# Crystals of space group P-1 and their calculated band gap and volume per atom

Calculations with PBEsol in VASP 6.6.1 provide the band gap and volume per atom of the 7 crystals of space group P-1 compiled below.

```
crystal   band gap (eV)  volume per atom (Å³)
Zn2AsO5           0.000                  12.4
AgAu4             0.000                  16.9
CaGe2O5           2.681                  11.4
BaGe2O5           2.279                  12.4
KLi3GeO4          3.594                  11.2
SrGe2O5           2.463                  12.0
Sb4S5O5           0.000                  21.9
```

For the majority of entries, a larger band gap is accompanied by a smaller volume per atom. For the 4 crystals that contain germanium, the volume per atom averages 11.8 Å³. The other crystals average 17.1 Å³.